The Fermi velocity and density of states near the Fermi level shown below were computed for 6 crystals that contain lithium using PBE+D3 in GPAW 26.7.0. Before these calculations, the crystal structures had been relaxed with PBEsol. Note that the mean atomic mass is determined by the composition, not by the calculations.

```
crystal,structure,mean Fermi velocity (×10⁵ m/s),mean atomic mass (u),DOS within 0.2 eV of the Fermi level (states/eV per atom)
LiPb,CsCl type,14.0,107.07,0.34
LiInCuAu,F-43m,12.4,95.57,0.26
Li2AuSn,F-43m,11.1,82.39,0.24
LiCd,R-3m,9.8,59.67,0.36
Li3Cd,Fm-3m,8.1,33.31,0.43
LiCuO2,P3m1,1.3,25.62,1.06
```

A higher Fermi velocity generally goes along with a lower density of states near the Fermi level in this set. An example of an exception is provided by LiPb and Li2AuSn. The Fermi velocity is higher for LiPb (14.0 ×10⁵ m/s) than for Li2AuSn (11.1 ×10⁵ m/s), but the density of states near the Fermi level is higher for LiPb, at 0.34 states/eV per atom against 0.24 states/eV per atom.